Computed ionisation energy, electron affinity and band gap for a set of films with (100) faces

Listed below are 10 films with (100) faces with their ionisation energy, electron affinity and band gap. All values were computed with PBE using CP2K 2026.2. All calculations use structures previously relaxed with PBEsol.

| crystal | crystal structure | film | ionisation energy (eV) | electron affinity (eV) | band gap (eV) |
|---|---|---|---|---|---|
| Cd2PbS3(100) | Imm2 | 4.2 Å | 5.54 | 2.998 | 2.541 |
| Hg5TeSe2S2(100) | Imm2 | 6.5 Å | 5.06 | 4.530 | 0.533 |
| Al2B3N5(100) | C2 | 6.3 Å | 5.77 | 2.485 | 3.287 |
| YSc4N5(100) | C2/m | 9.3 Å | 3.80 | 3.172 | 0.630 |
| ZnSiN2(100) | Pna2_1 | 5.2 Å | 5.65 | 3.186 | 2.464 |
| SnSiO4(100) | Pmn2_1 | 8.9 Å | 6.39 | 6.020 | 0.373 |
| Ga3In2As5(100) | C2 | 13.8 Å | 4.66 | 3.805 | 0.855 |
| SiGeN2O(100) | P2_1 | 4.8 Å | 7.05 | 4.253 | 2.798 |
| Li2ScInO4(100) | I-4m2 | 8.5 Å | 5.36 | 2.733 | 2.629 |
| ScGaO3(100) | C2/m | 18.8 Å | 6.49 | 2.937 | 3.551 |

No crystal in the table exceeds SnSiO4(100) in electron affinity (6.020 eV), and none falls below Al2B3N5(100) (2.485 eV). A larger electron affinity mostly goes with a smaller band gap in these crystals. An exception is SiGeN2O(100): its electron affinity is larger than that of YSc4N5(100) (4.253 eV against 3.172 eV), yet its band gap is larger (2.798 eV against 0.630 eV). Similar electron affinity does not imply similar band gap: YSc4N5(100) and ZnSiN2(100) have values of electron affinity of 3.172 eV and 3.186 eV, yet values of band gap of 0.630 eV and 2.464 eV.